For 10 crystals that contain germanium, minimum direct gap, formation energy and volume per atom were calculated with PBE in CP2K and are tabulated below. Such calculations do not establish that each crystal can be made, and some of them exist only on paper.

| crystal | minimum direct gap (eV) | formation energy (eV/atom) | volume per atom (Å³) |
|---|---|---|---|
| Zr2SiGeO8 (Pmmm) | 1.1 | -2.501 | 11.236 |
| GeSnTeSe (Cm) | 0.2 | -0.252 | 28.953 |
| HfSiGeS6 (P2) | 1.4 | -0.539 | 32.398 |
| Ge2Se3S (C2) | 1.8 | -0.262 | 28.453 |
| HfSiGe2O8 (Pmmm) | 1.3 | -2.150 | 10.245 |
| GeSnO4 (P-4m2) | 0.5 | -1.209 | 11.346 |
| Si5Ge2 (Imma) | 0.5 | 0.012 | 21.324 |
| Ge4Sn3Te7 (C2/m) | 0.2 | -0.166 | 30.067 |
| SiGeO4 (Pmn2_1) | 2.4 | -1.991 | 8.945 |
| SiGe2SnO8 (C2) | 2.7 | -1.691 | 16.058 |

A larger volume per atom mostly goes with a higher formation energy. An exception: HfSiGeS6 has the larger volume per atom (32.398 Å³ against 21.324 Å³ for Si5Ge2) but a lower formation energy (-0.539 eV/atom against 0.012 eV/atom).